### Crystals of space group Pmm2: shear modulus, formation energy, longitudinal speed of sound and lattice parameter a

Using PET-OMat-S+D3(BJ) in UPET 0.3.1, I worked out the shear modulus, formation energy, longitudinal speed of sound and lattice parameter a for 10 crystals of space group Pmm2, and these calculated values make up the table below.

```
crystal    shear modulus (GPa)  formation energy (eV/atom)  longitudinal speed of sound (km/s)   a (Å)
YSc2InN4                119.12                     -1.4728                               7.641  3.2737
YAgTeS                   26.41                     -1.1156                               3.712  4.3702
Mg8Te7Se                 10.31                     -0.8526                               3.714  4.4944
Cd4Te2SeS                13.21                     -0.4633                               3.395  4.4309
Cd4Te3S                  13.15                     -0.4186                               3.287  4.4897
Zn8Te7Se                 20.51                     -0.4141                               3.702  4.2711
Cd8Te7Se                 11.86                     -0.3733                               3.138  4.5795
AlGaSbP                  36.24                     -0.2155                               5.151  4.1023
Al5Sb3Te3                21.77                     -0.1889                               3.930  4.2695
In3AsP2                  28.50                     -0.1755                               4.434  4.2176
```

The longitudinal speed of sound is highest for YSc2InN4, at 7.641 km/s, and lowest for Cd8Te7Se, at 3.138 km/s. The data suggest that the lattice parameter a tends to decrease as the longitudinal speed of sound increases, even if not every crystal follows this. Mg8Te7Se and Cd4Te2SeS are a case where the tendency fails, since Mg8Te7Se has the higher longitudinal speed of sound (3.714 km/s compared with 3.395 km/s) but a lattice parameter a that is larger (4.4944 Å compared with 4.4309 Å). The 7 crystals that contain tellurium have a mean longitudinal speed of sound of 3.554 km/s, whereas the others have a mean of 5.742 km/s.